Below are the electron affinity, ionisation energy and minimum direct gap of 10 films that contain tin, obtained from r2SCAN calculations in VASP.

```
crystal	crystal structure	film	electron affinity (eV)	ionisation energy (eV)	minimum direct gap (eV)
SnC(110)	zinc blende	5.3 Å, H-capped	2.246	4.83	2.808
Mg2Sn(111)	antifluorite	7.9 Å	2.841	3.58	1.597
SiSn(11-20)	wurtzite	8.4 Å, H-capped	3.149	4.91	2.021
Mg3SnPb2Se6(010)	C2/m	18.5 Å	3.406	4.10	0.691
Si3Sn(001)	Cmcm	8.0 Å, H-capped	3.430	4.83	1.398
Sn2TeSe(11-20)	R-3m	8.7 Å	3.815	4.71	0.939
GeSnSeS(11-20)	R3m	8.0 Å	3.836	4.92	1.325
SrSnTe2(001)	–	13 Å, Sn at the surface	4.003	4.95	0.950
ZnSnAs2(110)	I-42d	6.2 Å	4.855	5.13	0.690
Ge2SnN4(010)	P2_1/m	8.0 Å	5.482	5.98	0.494
```

Crystals with a larger electron affinity tend to have a smaller minimum direct gap. The trend does not hold for GeSnSeS(11-20) relative to Mg3SnPb2Se6(010). The electron affinity is larger for GeSnSeS(11-20) (3.836 eV) than for Mg3SnPb2Se6(010) (3.406 eV), while the minimum direct gap is larger for GeSnSeS(11-20) (1.325 eV) than for Mg3SnPb2Se6(010) (0.691 eV).